# Results for crystals of space group F-43m: density, Fermi velocity and volume per atom

Listed below are the density, Fermi velocity and volume per atom of 18 crystals of space group F-43m. All values were calculated at the PBE level, with VASP used throughout.

```json
[
  {"crystal": "MnCoNi2", "density (g/cm³)": 8.3, "mean Fermi velocity (×10⁵ m/s)": 1.483, "volume per atom (Å³)": 11.56},
  {"crystal": "AlCoNiIr", "density (g/cm³)": 11.2, "mean Fermi velocity (×10⁵ m/s)": 2.549, "volume per atom (Å³)": 12.53},
  {"crystal": "GaNiCuPd", "density (g/cm³)": 9.5, "mean Fermi velocity (×10⁵ m/s)": 5.531, "volume per atom (Å³)": 13.10},
  {"crystal": "MnNiRhGe", "density (g/cm³)": 9.1, "mean Fermi velocity (×10⁵ m/s)": 3.491, "volume per atom (Å³)": 13.25},
  {"crystal": "Li2GaIr", "density (g/cm³)": 8.5, "mean Fermi velocity (×10⁵ m/s)": 8.050, "volume per atom (Å³)": 13.43},
  {"crystal": "Li2AlPd", "density (g/cm³)": 4.3, "mean Fermi velocity (×10⁵ m/s)": 8.371, "volume per atom (Å³)": 14.19},
  {"crystal": "AlCoAgIr", "density (g/cm³)": 11.3, "mean Fermi velocity (×10⁵ m/s)": 2.638, "volume per atom (Å³)": 14.24},
  {"crystal": "MnCoNiPb", "density (g/cm³)": 10.8, "mean Fermi velocity (×10⁵ m/s)": 3.181, "volume per atom (Å³)": 14.66},
  {"crystal": "Ni2AuSn", "density (g/cm³)": 11.8, "mean Fermi velocity (×10⁵ m/s)": 5.731, "volume per atom (Å³)": 15.28},
  {"crystal": "TiAlAgRu", "density (g/cm³)": 7.7, "mean Fermi velocity (×10⁵ m/s)": 3.652, "volume per atom (Å³)": 15.31},
  {"crystal": "Li2AlAg", "density (g/cm³)": 3.9, "mean Fermi velocity (×10⁵ m/s)": 9.873, "volume per atom (Å³)": 15.67},
  {"crystal": "ScZnAlPd", "density (g/cm³)": 6.2, "mean Fermi velocity (×10⁵ m/s)": 5.352, "volume per atom (Å³)": 16.37},
  {"crystal": "ZrHfAlNi", "density (g/cm³)": 8.4, "mean Fermi velocity (×10⁵ m/s)": 1.990, "volume per atom (Å³)": 17.58},
  {"crystal": "AgAu2Bi", "density (g/cm³)": 14.0, "mean Fermi velocity (×10⁵ m/s)": 9.986, "volume per atom (Å³)": 21.07},
  {"crystal": "YMgCdAu", "density (g/cm³)": 8.0, "mean Fermi velocity (×10⁵ m/s)": 6.360, "volume per atom (Å³)": 21.91},
  {"crystal": "InAu2Sn", "density (g/cm³)": 11.7, "mean Fermi velocity (×10⁵ m/s)": 11.148, "volume per atom (Å³)": 22.25},
  {"crystal": "LaMgAlAu", "density (g/cm³)": 6.9, "mean Fermi velocity (×10⁵ m/s)": 6.707, "volume per atom (Å³)": 23.19},
  {"crystal": "AuHg2Bi", "density (g/cm³)": 13.6, "mean Fermi velocity (×10⁵ m/s)": 7.693, "volume per atom (Å³)": 24.69}
]
```

The volume per atom and the density appear to be unrelated within this set. For the density, the mean atomic mass is divided by the volume per atom. When u and Å³ are used, a factor of 1.6605 yields the density in g/cm³. The volume per atom of Ni2AuSn, 15.28 Å³, is close to that of TiAlAgRu, 15.31 Å³. The density, however, is 11.8 g/cm³ for Ni2AuSn and 7.7 g/cm³ for TiAlAgRu.